Computed with PBE (unnamed code): density of states near the Fermi level and substitution energy for 8 sodium-doped crystals.

| crystal | crystal structure | defect | DOS within 0.4 eV of the Fermi level (states/eV per atom) | substitution energy (eV) |
|---|---|---|---|---|
| TiAl3 | I4/mmm | Na-doped, cell of 32 atoms | 0.4 | 2.5 |
| BaSr | CsCl type | Na-doped, cell of 32 atoms | 1.5 | 0.2 |
| ZrHfCN | R3m | Na-doped, cell of 28 atoms | 0.2 | 4.0 |
| Zr2HfTiSi4 | Pm | Na-doped, cell of 32 atoms | 0.4 | 3.3 |
| HfMoC2 | P-3m1 | Na-doped, cell of 36 atoms | 0.4 | 3.5 |
| ZrHf | WC type | Na-doped, cell of 36 atoms | 1.0 | 1.7 |
| ZrHf3C4 | Pmmm | Na-doped, cell of 32 atoms | 0.3 | 6.9 |
| ZrTi3Si4 | Pm | Na-doped, −2.4% biaxial strain in the (100) plane, cell of 32 atoms | 0.4 | 3.4 |

The substitution energy ranges from 0.2 eV for Na-doped BaSr to 6.9 eV for Na-doped ZrHf3C4. A higher substitution energy usually goes with a lower density of states near the Fermi level. Na-doped ZrHf3C4 breaks the pattern relative to Na-doped ZrHfCN, with a higher substitution energy (6.9 eV vs 4.0 eV) but a higher density of states near the Fermi level (0.3 states/eV per atom vs 0.2 states/eV per atom). Mean substitution energy: 4.8 eV for the 3 crystals that contain carbon, 2.2 eV for the others.